Table of mean nearest-neighbour distance and surface energy for films that contain silicon

The table below lists the mean nearest-neighbour distance and surface energy of 13 films that contain silicon. All values were calculated with MACE-MPA-0 in MACE.

```
crystal          crystal structure    film  mean nearest-neighbour distance (Å)  surface energy (J/m²)
SiO2(001)                   rutile   5.4 Å                                 1.69                   0.68
WSiC2(010)                  Pmn2_1  19.9 Å                                 1.90                   3.09
Si3C(11-20)                   P3m1   3.4 Å                                 1.91                   0.77
CoNi3Si4(100)               P2_1/m   7.7 Å                                 2.30                   1.82
Fe2SiGe(100)                  P2_1   4.6 Å                                 2.32                   1.55
ZrHfCo4Si4(010)               C2/m   5.6 Å                                 2.34                   2.39
ZnAg2SiSe4(100)                I-4  12.0 Å                                 2.38                   0.40
ZrIr2MoSi2(010)             Pmc2_1   7.2 Å                                 2.45                   2.36
PtIrSiGe(010)               Pmn2_1  11.0 Å                                 2.45                   1.42
ScNbSi2(010)                Pmc2_1  15.6 Å                                 2.52                   1.89
NbReSi(10-10)                P-62m  11.9 Å                                 2.52                   2.61
CaMnSi(100)                 P4/nmm   5.9 Å                                 2.55                   1.10
BaSi(001)                     Cmcm   6.2 Å                                 2.85                   0.48
```

We find no clear connection between the mean nearest-neighbour distance and the surface energy for these crystals. The highest surface energy in the table belongs to WSiC2(010), with 3.09 J/m², and the lowest surface energy to ZnAg2SiSe4(100), with 0.40 J/m². Although the mean nearest-neighbour distance of WSiC2(010) (1.90 Å) is close to that of Si3C(11-20) (1.91 Å), the two differ clearly in surface energy, with 3.09 J/m² and 0.77 J/m².